Change in volume per atom, distance to the site's neighbours and density of states near the Fermi level across point defects in crystals that contain titanium

For 19 point defects in crystals that contain titanium, we calculated the change in volume per atom, distance to the site's neighbours and density of states near the Fermi level with LDA, using CP2K, and collect the results here.

```
crystal      crystal structure                                              defect  change in volume (%)  mean distance to neighbours (Å)  DOS within 0.4 eV of the Fermi level (states/eV per atom)
Ti2Pb2P3F3                Pmmm                           C-doped, cell of 30 atoms                  -2.2                           1.9617                                                       0.41
TiSe2                CdI2 type                                             5.56% P                  -1.2                           2.3991                                                       0.30
TiS2                 CdI2 type      25% Sc, +3% biaxial strain in the (0001) plane                  -0.1                           2.4978                                                       0.23
Ti3Pb                 P6_3/mmc  16.7% Mg, +1.2% biaxial strain in the (0001) plane                  -0.1                           2.9318                                                       1.25
TiTe2                CdI2 type  12.5% Bi, −1.6% biaxial strain in the (0001) plane                   0.0                           2.8519                                                       0.54
TiMoSeS3                  P3m1                          As-doped, cell of 24 atoms                   0.2                           2.5843                                                       0.36
Ti2SbP                P6_3/mmc                                              25% Cd                   0.4                           2.9260                                                       0.57
TiMoSe2S2                 P3m1                          Cl-doped, cell of 24 atoms                   0.6                           2.4693                                                       0.34
Ti2N                  I4_1/amd                                               10% C                   0.6                           2.0532                                                       0.46
Ti2C                     Fd-3m                                             12.5% B                   1.0                           2.1258                                                       0.54
Zr4Ti4N5                 P-4m2                                               20% C                   1.2                           2.1855                                                       0.55
TiCrP                    P-62m                                            11.1% As                   1.3                           2.3319                                                       0.60
TiMo3Te5Se3               P3m1                          Bi-doped, cell of 36 atoms                   1.3                           2.8540                                                       0.33
TiMoSi2                 Pmn2_1                                            12.5% Zr                   1.4                           2.6539                                                       0.58
ZrTiSe4                   P2/m   6.25% Bi, −1.5% biaxial strain in the (100) plane                   1.6                           2.9439                                                       0.41
TiCo2              cubic Laves                                              25% Sc                   2.1                           2.7614                                                       1.29
Ti2SiGe                   Pmma                                              25% Sb                   3.7                           2.6907                                                       0.72
TiSn3Se8                  C2/m                                            12.5% Sb                   4.0                           2.7705                                                       0.30
TiN                  rock salt                          Bi-doped, cell of 32 atoms                   4.9                           2.2459                                                       0.34
```

In this table, change in volume per atom and density of states near the Fermi level show no clear relation.